The table lists 15 oxygen interstitials in crystals that contain sulfur with their gap between filled and empty levels and maximum shift of a host atom. All values were calculated with PBE+D3(BJ) in VASP.

```
crystal    crystal structure                                                                      defect  gap between filled and empty levels (eV)  max. shift of a host atom (Å)
ZrSnSeS3                P3m1                                            O interstitial, cell of 25 atoms                                      0.58                          2.104
TiSnSeS3                P3m1                                            O interstitial, cell of 25 atoms                                      0.24                          0.791
HfSnSe3S                P3m1                                            O interstitial, cell of 25 atoms                                      0.15                          1.226
WMoS4                  P-6m2                                            O interstitial, cell of 25 atoms                                      0.68                          0.741
W2SeS3                  P3m1                                            O interstitial, cell of 25 atoms                                      0.66                          1.414
ZrHfS4                 P-3m1                                            O interstitial, cell of 37 atoms                                      0.53                          0.911
Bi3SbTe5S                 Cm                                            O interstitial, cell of 31 atoms                                      0.26                          0.542
Sn4SeS7                   Cm                                            O interstitial, cell of 25 atoms                                      0.60                          0.398
Be3CS                   P3m1  O interstitial, −1.2% biaxial strain in the (0001) plane, cell of 36 atoms                                      1.87                          0.627
WS2                 P6_3/mmc    O interstitial, +2% biaxial strain in the (0001) plane, cell of 25 atoms                                      0.51                          0.302
Mo2SeS3                 P3m1                                            O interstitial, cell of 25 atoms                                      0.38                          1.505
W3MoSe6S2               P3m1                                            O interstitial, cell of 37 atoms                                      0.61                          1.564
Mo2TeS3                 P3m1                                            O interstitial, cell of 25 atoms                                      0.17                          0.448
W2Se3S                  P3m1                                            O interstitial, cell of 25 atoms                                      0.70                          0.104
ZrSnSe2S2                 Pm                                            O interstitial, cell of 25 atoms                                      0.30                          1.324
```

These crystals show no clear relation between gap between filled and empty levels and maximum shift of a host atom. The largest gap between filled and empty levels belongs to the O interstitial in Be3CS, with 1.87 eV. The smallest gap between filled and empty levels belongs to the O interstitial in HfSnSe3S, with 0.15 eV. Compare the O interstitial in Sn4SeS7 and the O interstitial in W3MoSe6S2. The gap between filled and empty levels is nearly equal, 0.60 eV against 0.61 eV, but the maximum shift of a host atom is not: 0.398 Å for the O interstitial in Sn4SeS7, 1.564 Å for the O interstitial in W3MoSe6S2.